# Volume per atom and density of crystals that contain gold

Calculated values of volume per atom and density for 10 crystals that contain gold follow. Method: PBEsol, program: VASP 6.6.1. The column of mean atomic mass was taken from the formulas, not computed.

| crystal | mean atomic mass (u) | volume per atom (Å³) | density (g/cm³) |
|---|---|---|---|
| Li3Au (Fm-3m) | 54.4 | 14.96 | 6.0 |
| LiAuO4 (P4/mmm) | 44.7 | 9.70 | 7.6 |
| Al2Au (I4/mcm) | 83.6 | 17.17 | 8.1 |
| La2AgAuSb4 (Pccm) | 133.7 | 25.38 | 8.7 |
| Au2SnO3 (P-3m1) | 93.4 | 15.03 | 10.3 |
| ZrAgAu (I4mm) | 132.0 | 18.25 | 12.0 |
| AuBi (C2/m) | 203.0 | 26.31 | 12.8 |
| Cu2Au (Cmcm) | 108.0 | 13.31 | 13.5 |
| CuAu3 (Cu3Au type) | 163.6 | 15.69 | 17.3 |
| TlAu3 (Cu3Au type) | 198.8 | 18.68 | 17.7 |

AuBi has the largest volume per atom in the table, 26.31 Å³, and LiAuO4 the smallest, 9.70 Å³. A larger volume per atom tends to go with a higher mean atomic mass in this set.

Counterexample: Al2Au, volume per atom 17.17 Å³, mean atomic mass 83.6 u, against Cu2Au, volume per atom 13.31 Å³, mean atomic mass 108.0 u. The volume per atom is larger for Al2Au, the mean atomic mass lower. The same holds for ZrAgAu and CuAu3. With 18.25 Å³, ZrAgAu has a larger volume per atom than CuAu3 at 15.69 Å³, but its mean atomic mass of 132.0 u is lower than the value of 163.6 u found for CuAu3.